## Crystals that contain titanium: formation energy and net spin moment per atom

For 7 crystals that contain titanium we now have formation energy and net spin moment per atom, calculated at the r2SCAN level in VASP. They are all in the table.

\begin{tabular}{lrr}
\hline
crystal & formation energy (eV/atom) & net moment per atom (μB) \\
\hline
Ti4CrN5 (I4/m) & -1.7266 & 0.239 \\
TiIrO3 (R3c) & -1.8655 & 0.200 \\
TiNbSiGeO8 (I-4m2) & -2.6582 & 0.083 \\
Sr2TiRuO6 (Fm-3m) & -2.8060 & 0.200 \\
Ti3WO8 (Immm) & -3.0100 & 0.164 \\
TiTaO4 (Pmmm) & -3.1128 & 0.106 \\
La3TiO6 (P-62m) & -3.4084 & 0.077 \\
\hline
\end{tabular}

Roughly speaking, formation energy follows net spin moment per atom: a larger net spin moment per atom mostly goes with a higher formation energy. Compare Ti3WO8 with TiNbSiGeO8: net spin moment per atom is 0.164 μB and 0.083 μB, formation energy is −3.0100 eV/atom and −2.6582 eV/atom. So Ti3WO8 has the larger net spin moment per atom but the lower formation energy. The formation energy of Ti4CrN5 is highest in the table at −1.7266 eV/atom, while that of La3TiO6 is lowest at −3.4084 eV/atom.